The table lists the net spin moment per atom, mean nearest-neighbour distance, work function and surface energy of 8 films with (11-20) faces, calculated with PBEsol in the unnamed plane-wave code.

```
crystal          crystal structure   film  net moment per atom (μB)  mean nearest-neighbour distance (Å)  work function (eV)  surface energy (J/m²)
MnNiF6(11-20)                  R-3  7.4 Å                       0.7                                 1.80               7.988                   0.91
Fe2Si(11-20)                 P-3m1  5.8 Å                       1.1                                 2.35               4.952                   2.50
CoCuAg(11-20)                 P3m1  5.3 Å                       0.6                                 2.41               4.407                   1.53
FeCo5(11-20)                 P-6m2  7.4 Å                       1.9                                 2.37               4.401                   2.84
FeNiCu(11-20)                 P3m1  3.7 Å                       1.2                                 2.36               4.394                   2.38
CoW(11-20)                 WC type  6.7 Å                       0.3                                 2.47               4.263                   3.14
CoRu3Mo3(11-20)                R3m  4.0 Å                       0.2                                 2.43               4.240                   2.82
CeNiAs(11-20)             P6_3/mmc  4.0 Å                       0.3                                 2.46               3.661                   1.51
```

The net spin moment per atom ranges from 0.2 μB for CoRu3Mo3(11-20) to 1.9 μB for FeCo5(11-20). A larger net spin moment per atom generally goes with a smaller mean nearest-neighbour distance in this set. FeCo5(11-20) and MnNiF6(11-20) depart from this tendency. FeCo5(11-20) has the larger net spin moment per atom (1.9 μB against 0.7 μB), yet its mean nearest-neighbour distance (2.37 Å) is larger than that of MnNiF6(11-20) (1.80 Å).